**Crystals that contain molybdenum: Fermi velocity, mean nearest-neighbour distance and density**

Listed below are 9 crystals that contain molybdenum. For each, the Fermi velocity, mean nearest-neighbour distance and density were calculated with PBE, using CP2K. PBE usually gives volumes slightly larger than measured. Densities are therefore slightly too low.

```
crystal            mean Fermi velocity (×10⁵ m/s)  mean nearest-neighbour distance (Å)  density (g/cm³)
WMo2 (CdI2 type)                             7.50                                 2.74           13.127
NbMo3 (R-3m)                                 7.36                                 2.76            9.720
TaNbMo2 (Pmmm)                               6.67                                 2.78           11.418
TaMoCN (R3m)                                 5.77                                 2.14           11.585
NbMoSi (P3m1)                                5.51                                 2.53            7.172
TiMo2 (I4/mmm)                               4.79                                 2.71            8.331
NbMoN2 (Pmm2)                                4.37                                 2.21            8.533
AlNi2Mo (Heusler)                            3.10                                 2.56            7.731
VMoN2 (P3m1)                                 2.32                                 2.11            7.719
```

WMo2 has the highest Fermi velocity, with 7.50 ×10⁵ m/s. VMoN2 has the lowest, with 2.32 ×10⁵ m/s. A higher Fermi velocity tends to go with a higher density. The rule does not hold for every pair. NbMo3 and TaMoCN go against this tendency. NbMo3 has the higher Fermi velocity of the two (7.36 ×10⁵ m/s against 5.77 ×10⁵ m/s). Yet its density is lower (9.720 g/cm³ against 11.585 g/cm³).